### Computed values of maximum gap near the Fermi level and distance to the site's neighbours, phosphorus-doped crystals

This table holds the calculated maximum gap near the Fermi level and distance to the site's neighbours of 11 phosphorus-doped crystals. The calculations were done in the unnamed code at the r2SCAN level.

| crystal | crystal structure | defect | max. gap near the Fermi level (eV) | mean distance to neighbours (Å) |
|---|---|---|---|---|
| SnO2 | Pa-3 | P-doped, cell of 24 atoms | 0.68 | 2.1693 |
| Ba2In2O5 | Ima2 | P-doped, cell of 36 atoms | 0.79 | 2.4587 |
| ZnGa2S4 | P-42m | P-doped, cell of 28 atoms | 1.12 | 2.3242 |
| Zn6TeSe3S2 | P2 | P-doped, cell of 24 atoms | 0.83 | 2.3484 |
| Cd5HgSe5S | R3 | P-doped, cell of 48 atoms | 0.84 | 2.4974 |
| ZnCdSeS | Pmm2 | P-doped, cell of 32 atoms | 1.46 | 2.4046 |
| MgSe | wurtzite | P-doped, cell of 48 atoms | 2.26 | 2.5703 |
| Sn2O3 | – | P-doped, sheet, cell of 30 atoms | 1.67 | 1.7620 |
| ZnSnAs2 | I-42d | P-doped, cell of 32 atoms | 0.38 | 2.4693 |
| Ba3MoO6 | C2/m | P-doped, cell of 30 atoms | 1.09 | 2.6088 |
| Ge2SnC3 | Cc | P-doped, cell of 36 atoms | 1.49 | 2.3358 |

The distance to the site's neighbours does not follow the maximum gap near the Fermi level in any clear way in this set. Averaged over the 4 crystals that contain tin, the distance to the site's neighbours is 2.1841 Å. For the remaining crystals the mean is 2.4589 Å. The distance to the site's neighbours is largest for P-doped Ba3MoO6 (2.6088 Å) and smallest for P-doped Sn2O3 (1.7620 Å).